# On the density, Poisson's ratio and minimum direct gap of crystals that contain aluminium

Calculated values of the density, Poisson's ratio and minimum direct gap are given below for 10 crystals that contain aluminium. They were obtained with r2SCAN, using the unnamed code.

\begin{tabular}{lrrr}
\hline
crystal & density (g/cm³) & Poisson's ratio & minimum direct gap (eV) \\
\hline
ScAl2In3N6 (P31m) & 5.39 & 0.313 & 1.707 \\
YAlO3 (R32) & 4.79 & 0.311 & 4.946 \\
ZnAlPSe (R3m) & 3.91 & 0.276 & 2.640 \\
AlGaIn2P4 (Cm) & 4.08 & 0.267 & 1.655 \\
ScAl3O6 (R3) & 4.00 & 0.265 & 5.875 \\
AlIn3N4 (R-3m) & 7.70 & 0.262 & 1.331 \\
Al3As2P (P3m1) & 3.28 & 0.255 & 2.751 \\
Al5Sb4As (I-4) & 4.13 & 0.255 & 2.049 \\
AlBiO3 (cubic perovskite) & 8.89 & 0.244 & 2.435 \\
ScAl3O6 (R-3) & 3.76 & 0.241 & 5.812 \\
\hline
\end{tabular}

At one end of the range lies ScAl2In3N6, with a Poisson's ratio of 0.313, and at the other end lies ScAl3O6 (R-3), with a Poisson's ratio of 0.241. When the entries are compared, no systematic connection is found between the Poisson's ratio and the minimum direct gap. For AlGaIn2P4 and ScAl3O6 (R3) the Poisson's ratio is practically the same, 0.267 against 0.265. The minimum direct gap, however, is 1.655 eV in the one case and 5.875 eV in the other.